### Volume per atom, net spin moment per atom and formation energy of crystals of space group P6/mmm

The rows hold 8 crystals of space group P6/mmm. Their volume per atom, net spin moment per atom and formation energy are calculated values, obtained with PBE+U in VASP.

```
crystal,volume per atom (Å³),net moment per atom (μB),formation energy (eV/atom)
Gd2CoSi3,18.93,2.38,-0.741
EuFeCo3C,12.72,0.36,0.040
EuY2Ga6Ni9,15.29,0.39,-0.513
GdCo4C,12.21,0.69,-0.129
Eu2YGa6Ni9,15.56,0.78,-0.448
EuAl2Fe3,16.37,0.18,-0.071
GdGaSb2,26.32,0.00,-0.592
EuNi4C,12.76,1.13,-0.064
```

The largest volume per atom belongs to GdGaSb2 (26.32 Å³), and the smallest volume per atom to GdCo4C (12.21 Å³). Crystals with a larger volume per atom tend to have a lower formation energy. One exception is EuAl2Fe3. Its volume per atom is larger than that of EuY2Ga6Ni9, 16.37 Å³ against 15.29 Å³. Yet its formation energy is higher, -0.071 eV/atom against -0.513 eV/atom. EuNi4C and GdCo4C are another exception. EuNi4C has the larger volume per atom, 12.76 Å³ against 12.21 Å³. Yet its formation energy is higher, -0.064 eV/atom against -0.129 eV/atom. Split the table. The 3 crystals that contain carbon average 12.56 Å³ in volume per atom, the remaining ones 18.49 Å³.